The calculations used PET-OMAD-S as implemented in UPET 0.3.1. They were carried out for 17 crystals of space group Cm. The table gives the resulting Debye temperature, Poisson's ratio and maximum zone-centre phonon frequency without LO shift.

| crystal | elastic Debye temperature (K) | Poisson's ratio | max. phonon at Γ, no LO shift (cm⁻¹) |
|---|---|---|---|
| Sr4IBr7 | 120 | 0.320 | 153.79 |
| Sn5Pb5Te4S6 | 173 | 0.301 | 202.00 |
| In7Sb4As3 | 199 | 0.303 | 205.83 |
| Mg2ZnPbTe4 | 137 | 0.335 | 256.86 |
| Mg4IBr7 | 231 | 0.239 | 289.80 |
| Zn3CdS4 | 307 | 0.325 | 328.29 |
| Zn5SeS4 | 329 | 0.308 | 329.43 |
| Al6As5P | 382 | 0.275 | 402.17 |
| Al2GaAs2P | 371 | 0.274 | 410.02 |
| Al5As3P2 | 408 | 0.280 | 419.79 |
| GaIn4BSb6 | 203 | 0.309 | 476.68 |
| Zr2VWN4 | 614 | 0.263 | 607.57 |
| Zr2Hf3C2N3 | 549 | 0.227 | 626.12 |
| TiWN | 475 | 0.295 | 640.56 |
| Si9C | 621 | 0.254 | 715.20 |
| Ti3Mo3C5 | 657 | 0.251 | 737.76 |
| Si2GeSnC2 | 509 | 0.266 | 769.68 |

The highest Debye temperature in the table belongs to Ti3Mo3C5, with 657 K. The lowest belongs to Sr4IBr7, with 120 K. Where the maximum zone-centre phonon frequency without LO shift is higher, the Debye temperature is mostly higher too. Compare GaIn4BSb6 with Zn5SeS4. GaIn4BSb6 has the higher maximum zone-centre phonon frequency without LO shift of the two, 476.68 cm⁻¹ against 329.43 cm⁻¹. Its Debye temperature is still lower, 203 K against 329 K. This pair is an exception. The 4 crystals that contain carbon have a mean Debye temperature of 584 K. The others have a mean of 304 K.